Below, 10 point defects in crystals that contain oxygen with their substitution energy, change in volume per atom and distance to the site's neighbours, each value calculated at the PET-OMat-S level in UPET.

| crystal | crystal structure | defect | substitution energy (eV) | change in volume (%) | mean distance to neighbours (Å) |
|---|---|---|---|---|---|
| MgZnSiO4 | Imma | Al-doped, cell of 56 atoms | −0.4 | 0.61 | 1.9664 |
| Mg3ZnO4 | Cmmm | Al-doped, cell of 32 atoms | −0.9 | 1.13 | 2.0077 |
| Sc2Si2O7 | C2/m | Ti-doped, cell of 33 atoms | 2.2 | −0.94 | 2.0655 |
| LiNbO3 | R-3 | Mg-doped, cell of 40 atoms | −1.2 | −1.32 | 2.1445 |
| PbO2 | Pbcn | Bi-doped, cell of 24 atoms | −0.6 | 0.83 | 2.1871 |
| InGaZnO4 | R3m | Sb-doped, cell of 28 atoms | 2.5 | 4.61 | 2.1925 |
| MgTiB2O6 | R-3 | Ag-doped, cell of 40 atoms | 6.4 | 2.94 | 2.2984 |
| ScTaO4 | P2/c | Ca-doped, cell of 24 atoms | 3.4 | 3.05 | 2.3074 |
| Na3BiO4 | P2/c | Hg-doped, cell of 32 atoms | 2.7 | 2.31 | 2.4758 |
| LaBiO3 | R3c | Pb-doped, cell of 30 atoms | 0.8 | 0.45 | 2.5572 |

Substitution energy ranges from −1.2 eV for Mg-doped LiNbO3 to 6.4 eV for Ag-doped MgTiB2O6. There is a positive tendency between substitution energy and change in volume per atom. Where the substitution energy is higher, the change in volume per atom is mostly larger too. Compare Ti-doped Sc2Si2O7 with Al-doped Mg3ZnO4: substitution energy 2.2 eV against −0.9 eV, so Ti-doped Sc2Si2O7 has the higher substitution energy. Its change in volume per atom, −0.94 %, is still smaller than the 1.13 % of Al-doped Mg3ZnO4.

For the defects: neutral charge state, with the pure elements as the reservoir for exchanged atoms.